Point defects in crystals that contain niobium: density of states near the Fermi level and substitution energy

We calculated density of states near the Fermi level and substitution energy for 15 point defects in crystals that contain niobium with PBE, using Quantum ESPRESSO, and put the results in the table below.

\begin{tabular}{lrrrr}
\hline
crystal & crystal structure & defect & DOS within 0.4 eV of the Fermi level (states/eV per atom) & substitution energy (eV) \\
\hline
NbN & NiAs type & O-doped, cell of 36 atoms & 0.19 & -0.79 \\
NbCo2 & cubic Laves & Zr-doped, cell of 24 atoms & 1.55 & -0.43 \\
HfTaNbC3 & P-3m1 & Zr-doped, cell of 36 atoms & 0.28 & 0.18 \\
Nb & bcc & Sc-doped, cell of 32 atoms & 1.41 & 0.58 \\
TaNbCN & Pmm2 & W-doped, cell of 32 atoms & 0.49 & 0.66 \\
Nb2C & CdI2 type & B-doped, cell of 27 atoms & 0.54 & 0.68 \\
BaCaNb2O6 & P4mm & Na-doped, cell of 40 atoms & 0.25 & 0.70 \\
NbMoCN & P3m1 & W-doped, cell of 36 atoms & 0.31 & 0.78 \\
TaNbN & P31m & C-doped, cell of 27 atoms & 0.38 & 0.98 \\
NbAs & WC type & W-doped, cell of 36 atoms & 0.28 & 1.36 \\
HfNbCN & R3m & Mo-doped, cell of 28 atoms & 0.33 & 1.44 \\
TaNbC2 & R-3m & W-doped, cell of 28 atoms & 0.35 & 1.62 \\
Ti2NbAlRu4 & R-3m & Pb-doped, cell of 32 atoms & 0.27 & 2.81 \\
Ta5NbN3 & Cm & S-doped, cell of 27 atoms & 0.46 & 3.42 \\
NbWCN & P3m1 & Sn-doped, cell of 36 atoms & 0.33 & 5.00 \\
\hline
\end{tabular}

The range of density of states near the Fermi level runs from 0.19 states/eV per atom for O-doped NbN up to 1.55 states/eV per atom for Zr-doped NbCo2. There's no obvious trend connecting substitution energy with density of states near the Fermi level in these data. These are neutral defects, and any atom added or removed is exchanged with its pure element.